The table contains 15 sulfur vacancies together with their maximum gap near the Fermi level and defect formation energy, which were calculated with PBEsol in VASP 6.6.1.

| crystal | crystal structure | defect | max. gap near the Fermi level (eV) | defect formation energy (eV) |
|---|---|---|---|---|
| TiP2S6 | Fdd2 | S vacancy (site 2 of 3), cell of 35 atoms | 1.155 | 1.3 |
| Ta4SeS3N4 | I4mm | S vacancy (next to 4 N, 2 S, 2 Se and 5 Ta), cell of 23 atoms | 0.422 | 1.3 |
| CdHg4S5 | I-4m2 | S vacancy (site 3 of 3), cell of 29 atoms | 0.728 | 1.8 |
| Ga2TeS2 | I4_1md | S vacancy, cell of 29 atoms | 1.493 | 2.2 |
| ZnIn2S4 | spinel | S vacancy, cell of 27 atoms | 0.596 | 2.6 |
| Cd2TeS | R3m | S vacancy (site 1 of 2), cell of 31 atoms | 0.272 | 2.7 |
| Na3AuS2 | R-3c | S vacancy, cell of 23 atoms | 2.186 | 2.8 |
| Ga8Se5S3 | – | S vacancy (site 1 of 3), sheet, cell of 31 atoms | 0.707 | 2.9 |
| AlInS3 | P6_3/mmc | S vacancy (3-fold site), cell of 29 atoms | 0.779 | 3.1 |
| MgZnCd2S4 | P3m1 | S vacancy (next to 1 Cd and 3 Zn), cell of 31 atoms | 1.381 | 3.2 |
| Zn2SeS | P3m1 | S vacancy, cell of 35 atoms | 1.484 | 3.8 |
| Na2S | antifluorite | S vacancy, cell of 47 atoms | 1.648 | 4.0 |
| Mg4Se3S | Pm | S vacancy, cell of 31 atoms | 1.903 | 4.2 |
| Mg6SeS5 | P3m1 | S vacancy (site 2 of 5), cell of 35 atoms | 1.890 | 4.2 |
| CaSO4 | P6_222 | S vacancy, cell of 35 atoms | 2.710 | 9.2 |

The S vacancy in CaSO4 had the largest maximum gap near the Fermi level of all the crystals, 2.710 eV, whereas the maximum gap near the Fermi level of the S vacancy in Cd2TeS was the smallest, 0.272 eV. When the crystals were compared, those with a higher defect formation energy mostly also had a larger maximum gap near the Fermi level. An exception to this was the S vacancy in Cd2TeS: its defect formation energy (2.7 eV) was higher than that of the S vacancy in TiP2S6 (1.3 eV), but its maximum gap near the Fermi level (0.272 eV) was smaller than that of the S vacancy in TiP2S6 (1.155 eV). The 3 crystals that contain cadmium had a mean maximum gap near the Fermi level of 0.794 eV, while the mean for the remaining crystals was 1.414 eV. The defects had no charge, and the energies assumed that atoms were exchanged with the pure elements.